Below are density of states near the Fermi level and work function of 14 films with (11-20) faces, calculated with LDA using VASP 6.6.1. Before these calculations, all structures had been relaxed with PBEsol.

| crystal | crystal structure | film | DOS within 0.2 eV of the Fermi level (states/eV per atom) | work function (eV) |
|---|---|---|---|---|
| TiS(11-20) | WC type | 11.3 Å | 0.9 | 3.900 |
| Si3C(11-20) | P3m1 | 10.1 Å | 0.2 | 4.812 |
| NiCu(11-20) | WC type | 3.7 Å | 1.6 | 4.915 |
| TiSnSe(11-20) | P3m1 | 6.7 Å | 0.8 | 4.531 |
| TaC(11-20) | WC type | 4.5 Å | 0.6 | 4.335 |
| Al4NiRu(11-20) | R-3m | 4.0 Å | 0.7 | 4.550 |
| PtTeSe(11-20) | P3m1 | 5.9 Å | 0.3 | 5.347 |
| SrAl2(11-20) | P6/mmm | 6.9 Å | 0.9 | 3.687 |
| Ni(11-20) | hcp | 6.1 Å | 1.9 | 4.953 |
| RuMo(11-20) | WC type | 8.2 Å | 1.0 | 4.478 |
| Ta2C(11-20) | CdI2 type | 7.7 Å | 0.6 | 3.905 |
| LaGa2(11-20) | P6/mmm | 10.7 Å | 0.9 | 4.073 |
| Li2Si(11-20) | R-3m | 6.5 Å | 0.2 | 3.712 |
| Al3CoCu(11-20) | P3m1 | 8.1 Å | 0.5 | 4.836 |

- No clear trend links work function to density of states near the Fermi level in this set.
- A mean density of states near the Fermi level of 1.4 states/eV per atom holds for the 3 crystals that contain nickel, against 0.6 states/eV per atom for the rest.
- Similar work functions (3.687 eV for SrAl2(11-20), 3.712 eV for Li2Si(11-20)) do not bring similar densities of states near the Fermi level here: 0.9 states/eV per atom against 0.2 states/eV per atom.